# Calculated volume per atom and product of resistivity and mean free path for crystals of two elements

The volume per atom and product of resistivity and mean free path of 6 crystals of two elements were computed at the PBE+D3 level with VASP 6.6.1. The table below collects the results.

| crystal | structure | volume per atom (Å³) | resistivity × mean free path (×10⁻¹⁶ Ω m²) |
|---|---|---|---|
| ZnAu | CsCl type | 15.86 | 8.27 |
| LiPb | CsCl type | 21.66 | 8.37 |
| LaS | rock salt | 24.73 | 11.05 |
| InTe | rock salt | 30.27 | 11.97 |
| SrLi | CsCl type | 37.92 | 12.77 |
| LaTe | rock salt | 33.26 | 13.94 |

Crystals with a larger product of resistivity and mean free path mostly had a larger volume per atom as well. Against this tendency, the volume per atom of LaTe (33.26 Å³) was smaller than that of SrLi (37.92 Å³), even though its product of resistivity and mean free path was larger (13.94 ×10⁻¹⁶ Ω m² against 12.77 ×10⁻¹⁶ Ω m²). At 13.94 ×10⁻¹⁶ Ω m², LaTe showed the largest product of resistivity and mean free path of the table. ZnAu showed the smallest product of resistivity and mean free path, at 8.27 ×10⁻¹⁶ Ω m².